## Distance to the site's neighbours and change in volume per atom in point defects in crystals that contain arsenic

Calculations with PBEsol, performed in VASP, provide the distance to the site's neighbours and change in volume per atom of 11 point defects in crystals that contain arsenic, which are shown in the table.

| crystal | crystal structure | defect | mean distance to neighbours (Å) | change in volume (%) |
|---|---|---|---|---|
| TiCdAsP | R3m | 25% O | 2.33 | −6.54 |
| AlGa2Sb2As | P3m1 | Ge-doped, cell of 24 atoms | 2.44 | −2.19 |
| NbAs2 | C2/m | 8.33% Si | 2.63 | −0.72 |
| AlIn3As4 | P-43m | Te-doped, cell of 32 atoms | 2.84 | 2.43 |
| BaRu2As2 | I4/mmm | 25% Zn | 2.50 | −1.94 |
| InBAsN | P3m1 | 11.1% S | 1.93 | 3.40 |
| BAs | zinc blende | 6.25% Te | 2.23 | 1.83 |
| AlIn2Sb2As | P3m1 | Ge-doped, +2% biaxial strain in the (0001) plane, cell of 24 atoms | 2.66 | −0.60 |
| GaIn3SbAs3 | Pmm2 | 16.7% Te, +1% biaxial strain in the (001) plane | 2.82 | 3.03 |
| Al2Ga3Sb4As | Imm2 | 12.5% Se | 2.58 | −1.09 |
| AlInSbAs | P3m1 | 11.1% Sn | 2.67 | 0.95 |

The largest distance to the site's neighbours in the table belongs to Te-doped AlIn3As4 (2.84 Å), while InBAsN with 11.1% S has the smallest (1.93 Å). Knowing the change in volume per atom of a crystal in this table does not allow a reliable guess at its distance to the site's neighbours. Averaged over the 5 crystals that contain aluminium, the distance to the site's neighbours is 2.64 Å. For the remaining crystals the mean is 2.41 Å.